Using VASP 6.6.1 with AM05, the volumes per atom were calculated for 10 crystals of space group I-4m2, and the results are collected below. Mean atomic mass is included as a quantity fixed by the formula, independent of the calculations.

```json
[
  {"crystal": "Hf2TiSiO8", "volume per atom (Å³)": 11.3, "mean atomic mass (u)": 46.74},
  {"crystal": "LuScV2O8", "volume per atom (Å³)": 12.3, "mean atomic mass (u)": 37.48},
  {"crystal": "VWMo2Si8", "volume per atom (Å³)": 13.0, "mean atomic mass (u)": 54.28},
  {"crystal": "TaWMo2Si8", "volume per atom (Å³)": 13.5, "mean atomic mass (u)": 65.11},
  {"crystal": "NbWMo2Si8", "volume per atom (Å³)": 13.5, "mean atomic mass (u)": 57.78},
  {"crystal": "LaTaO4", "volume per atom (Å³)": 16.0, "mean atomic mass (u)": 63.98},
  {"crystal": "Al2InAs3", "volume per atom (Å³)": 24.7, "mean atomic mass (u)": 65.59},
  {"crystal": "GeSb2Se4", "volume per atom (Å³)": 25.5, "mean atomic mass (u)": 90.29},
  {"crystal": "Sc2GeTe2Se2", "volume per atom (Å³)": 25.7, "mean atomic mass (u)": 82.24},
  {"crystal": "In3SbAs2", "volume per atom (Å³)": 30.6, "mean atomic mass (u)": 102.68}
]
```

Among the crystals listed, In3SbAs2 has the largest volume per atom (30.6 Å³) and Hf2TiSiO8 the smallest (11.3 Å³). As a rule, though not without exception, the crystals with a larger volume per atom also show a higher mean atomic mass. The tendency does not hold for LuScV2O8 compared with Hf2TiSiO8. Although the volume per atom of LuScV2O8 is larger, 12.3 Å³ as opposed to 11.3 Å³, its mean atomic mass of 37.48 u is lower than the 46.74 u of Hf2TiSiO8. Of the crystals listed, 4 contain silicon. Their mean volume per atom is 12.8 Å³, while that of the others is 22.5 Å³. The calculations say nothing about whether each of these crystals can be produced. A number of them exist on paper only.